For 15 crystals with the rock-salt structure we calculated the elastic constant C12 and volume per atom with MACE-MPA-0, using MACE, and the results are collected in the table below.

| crystal | C12 (GPa) | volume per atom (Å³) |
|---|---|---|
| EuS | 15 | 25.119 |
| NdSe | 17 | 26.707 |
| InTe | 21 | 31.196 |
| AsSe | 21 | 21.977 |
| GdS | 22 | 22.188 |
| AsS | 23 | 19.158 |
| PrP | 24 | 26.294 |
| CdTe | 29 | 28.993 |
| ScAs | 32 | 20.697 |
| SrO | 46 | 17.552 |
| HgS | 58 | 21.869 |
| SiC | 89 | 8.547 |
| ThN | 109 | 17.437 |
| AlN | 151 | 8.281 |
| NiH | 164 | 6.466 |

- The volume per atom and the elastic constant C12 broadly move in opposite directions: a larger volume per atom usually comes with a lower elastic constant C12.
- A counterexample is CdTe, whose volume per atom (28.993 Å³) is larger than that of AsSe (21.977 Å³) but whose elastic constant C12 (29 GPa) is higher than the value for AsSe (21 GPa).
- SrO and ThN have nearly the same volume per atom (17.552 Å³ and 17.437 Å³), yet their elastic constant C12 differs clearly, 46 GPa against 109 GPa.